## The net spin moment per atom and band gap of crystals of space group R3

We calculate the net spin moment per atom and band gap of 10 crystals of space group R3 with LDA in GPAW, and the following table reports the results. We take the crystal structures from relaxations carried out beforehand with rev-vdW-DF2. Band gaps calculated with LDA are usually smaller than measured ones.

| crystal | net moment per atom (μB) | band gap (eV) |
|---|---|---|
| CrFeBr3F3 | 0.250 | 0.425 |
| MoSiSnO6 | 0.222 | 0.000 |
| TiCrCl6 | 0.500 | 0.000 |
| LiAuMoCl6 | 0.222 | 0.000 |
| LiAuReCl6 | 0.324 | 0.296 |
| CrCoCl6 | 0.375 | 0.838 |
| TiMnI6 | 0.625 | 0.211 |
| CrFeBr3Cl3 | 0.250 | 0.303 |
| Mo2GePbTe6 | 0.391 | 0.000 |
| MnPbCl6 | 0.375 | 1.125 |

We find no clear connection between the net spin moment per atom and the band gap of these crystals.